# A computational survey of Fermi velocity and volume per atom in crystals of space group F-43m

Calculated values of the Fermi velocity and volume per atom are presented for 12 crystals of space group F-43m. The calculations were carried out with VASP at the SCAN level. Unlike the other columns, the mean atomic mass is determined by the formula and not by calculation.

| crystal | mean atomic mass (u) | mean Fermi velocity (×10⁵ m/s) | volume per atom (Å³) |
|---|---|---|---|
| Li2AuSn | 82 | 11.06 | 16.4 |
| Li2GaAu | 70 | 11.00 | 14.2 |
| Li2AlAg | 37 | 10.51 | 14.9 |
| Li2AgPb | 82 | 10.51 | 18.3 |
| MgCdAuSn | 113 | 10.44 | 20.4 |
| AgPd2Sn | 110 | 9.91 | 16.6 |
| AgAu2Sn | 155 | 9.74 | 18.7 |
| KGaHg2 | 128 | 8.49 | 25.8 |
| NiCuPdSn | 87 | 7.33 | 14.2 |
| Ni2AgSn | 86 | 6.22 | 14.4 |
| ZnFeCoSi | 52 | 3.43 | 11.7 |
| Co2AgSn | 86 | 2.88 | 15.1 |

KGaHg2 shows the largest volume per atom of the set (25.8 Å³). At the other end lies ZnFeCoSi, with 11.7 Å³. A higher mean atomic mass is, for the most part, accompanied by a larger volume per atom. Comparing NiCuPdSn with Li2AuSn illustrates a departure from the trend. With a mean atomic mass of 87 u against 82 u, NiCuPdSn might be expected to follow the pattern, yet its volume per atom of 14.2 Å³ is smaller than the 16.4 Å³ found for Li2AuSn.